## Table of densities of states near the Fermi level for crystals of three elements

What follows is a table of densities of states near the Fermi level for 9 crystals of three elements, computed with the unnamed code at the LDA level. The crystal structures used here had already been relaxed with PBE+D3(BJ) before these calculations were run. The column with the mean atomic mass is taken from the formula of each crystal rather than from the calculations.

<table>
<tr><th>crystal</th><th>DOS within 0.2 eV of the Fermi level (states/eV per atom)</th><th>mean atomic mass (u)</th></tr>
<tr><td>AuBiS2 (P3m1)</td><td>0.259</td><td>117.52</td></tr>
<tr><td>TlAuS2 (P3m1)</td><td>0.372</td><td>116.37</td></tr>
<tr><td>SiPbAs2 (R3m)</td><td>0.171</td><td>96.28</td></tr>
<tr><td>InAuS2 (P3m1)</td><td>0.175</td><td>93.98</td></tr>
<tr><td>VWSe4 (P-6m2)</td><td>0.435</td><td>91.78</td></tr>
<tr><td>VPtS4 (P2/m)</td><td>0.438</td><td>62.38</td></tr>
<tr><td>VWS4 (P-6m2)</td><td>0.505</td><td>60.50</td></tr>
<tr><td>VWO4 (P-6m2)</td><td>0.386</td><td>49.80</td></tr>
<tr><td>FeCoO4 (P2/m)</td><td>0.716</td><td>29.80</td></tr>
</table>

Among the crystals listed, the highest density of states near the Fermi level belongs to FeCoO4 (0.716 states/eV per atom) and the lowest density of states near the Fermi level to SiPbAs2 (0.171 states/eV per atom). The densities of states near the Fermi level and mean atomic masses in the table broadly move in opposite directions, so that a crystal with a higher density of states near the Fermi level usually has a lower mean atomic mass. One departure from this trend is AuBiS2: its density of states near the Fermi level of 0.259 states/eV per atom is higher than that of SiPbAs2 (0.171 states/eV per atom), yet its mean atomic mass, 117.52 u, is higher than the 96.28 u of SiPbAs2. Splitting the table into the 3 crystals that contain gold and all others gives mean densities of states near the Fermi level of 0.269 states/eV per atom and 0.442 states/eV per atom, respectively.